# Crystals that contain sulfur: volume per atom and formation energy

Below are 10 crystals that contain sulfur. For each one, the table shows the volume per atom and formation energy that come out of our MACE-MPA-0 calculations in MACE.

| crystal | structure | volume per atom (Å³) | formation energy (eV/atom) |
|---|---|---|---|
| Ge3TeSeS | Cm | 25.141 | -0.17 |
| Cd2Sn2SeS3 | Pm | 23.694 | -0.45 |
| CdPbS2 | R-3m | 23.634 | -0.52 |
| NaBS2 | Pmc2_1 | 21.631 | -0.67 |
| NaInS2 | R-3m | 21.509 | -0.88 |
| Zr2HfTiS8 | I-42m | 20.647 | -1.23 |
| CuSO4 | F-43m | 20.421 | -1.13 |
| MgTiS3 | P1 | 20.166 | -1.23 |
| RhSbS | P2_13 | 18.855 | -0.58 |
| Mg6CuS7 | R-3m | 17.511 | -1.20 |

Formation energy and volume per atom tend to move together here: a higher formation energy usually comes with a larger volume per atom. Compare RhSbS with Zr2HfTiS8. With -0.58 eV/atom against -1.23 eV/atom, RhSbS has the higher formation energy, yet its volume per atom of 18.855 Å³ comes out smaller than the 20.647 Å³ we find for Zr2HfTiS8.